## Crystals that contain tungsten: formation energy, minimum optical phonon frequency, maximum zone-centre phonon frequency without LO shift and density

This entry collects the formation energy, minimum optical phonon frequency, maximum zone-centre phonon frequency without LO shift and density of 10 crystals that contain tungsten. All values come from r2SCAN+D3(BJ) calculations run in the unnamed code.

```
crystal    structure  formation energy (eV/atom)  min. optical phonon at Γ (cm⁻¹)  max. phonon at Γ, no LO shift (cm⁻¹)  density (g/cm³)
WTeSe          P-6m2                       −0.32                             22.3                                297.57              9.5
WMoTe2Se2      P-6m2                       −0.39                             24.6                                342.07              8.4
WSe2          Pmn2_1                       −0.52                             10.3                                301.98              8.9
WSe2          P6_3mc                       −0.61                             10.9                                311.78              9.1
WSe2             R3m                       −0.62                            177.1                                308.77              9.2
WSe2        P6_3/mmc                       −0.62                             22.5                                311.22              9.2
WMoSe3S       Pmn2_1                       −0.77                             24.3                                404.98              7.6
WMoSe2S2       P-6m2                       −0.83                             28.2                                462.58              7.3
WMoO4             Cm                       −2.05                            198.8                                737.50              8.4
LiWO3           R-3c                       −2.30                           −130.6                                831.10              7.7
```

Crystals with a higher maximum zone-centre phonon frequency without LO shift tend to have a lower formation energy, though the trend is not strict. Compare WMoTe2Se2 with WSe2 (R3m). The former has the higher maximum zone-centre phonon frequency without LO shift, 342.07 cm⁻¹ against 308.77 cm⁻¹, but its formation energy is higher, −0.39 eV/atom against −0.62 eV/atom. The highest maximum zone-centre phonon frequency without LO shift in the set belongs to LiWO3 (831.10 cm⁻¹), and the lowest belongs to WTeSe (297.57 cm⁻¹).

Negative values in the phonon table stand for imaginary frequencies, which show that the structure is not stable in this form.